## Overview of the mean nearest-neighbour distance, electron affinity, ionisation energy and minimum direct gap of films with (11-20) faces that contain selenium

For 9 films with (11-20) faces that contain selenium, I calculated the mean nearest-neighbour distance, electron affinity, ionisation energy and minimum direct gap with PBEsol as implemented in the unnamed code. The results are collected in the following table.

```
crystal,crystal structure,film,mean nearest-neighbour distance (Å),electron affinity (eV),ionisation energy (eV),minimum direct gap (eV)
Be3CdSeS3(11-20),R3m,9.0 Å,2.14,3.743,5.410,2.032
Zn2SeS(11-20),P3m1,7.8 Å,2.30,3.587,6.010,2.423
BeCdHgSe3(11-20),P3m1,8.1 Å,2.40,4.329,5.687,1.358
Mg2Zn3TeSe4(11-20),R3m,6.2 Å,2.46,3.595,5.736,2.141
ZnHgTeSe(11-20),P3m1,4.3 Å,2.48,3.476,5.563,2.087
GaCdSbSe(11-20),R3m,15.1 Å,2.54,4.137,4.952,0.816
Cd3SeS2(11-20),P-3m1,7.7 Å,2.56,4.948,5.133,0.185
Cd2TeSe(11-20),P3m1,11.1 Å,2.65,4.184,5.450,1.266
Pb5TeSeS3(11-20),R3m,4.3 Å,2.75,3.237,4.785,1.587
```

Of the crystals in the table, Zn2SeS(11-20) has the largest minimum direct gap (2.423 eV) and Cd3SeS2(11-20) the smallest (0.185 eV). Crystals with a larger electron affinity tend to have a smaller minimum direct gap, although the trend is not without exceptions. The tendency does not hold for Mg2Zn3TeSe4(11-20) and Pb5TeSeS3(11-20). The electron affinity of Mg2Zn3TeSe4(11-20) is larger (3.595 eV, against 3.237 eV for Pb5TeSeS3(11-20)). Its minimum direct gap is larger (2.141 eV, against 1.587 eV). The comparison of BeCdHgSe3(11-20) with GaCdSbSe(11-20) gives another exception. The electron affinity of BeCdHgSe3(11-20), 4.329 eV, is larger than the 4.137 eV of GaCdSbSe(11-20), whereas the minimum direct gap of BeCdHgSe3(11-20), 1.358 eV, is larger than the 0.816 eV of GaCdSbSe(11-20).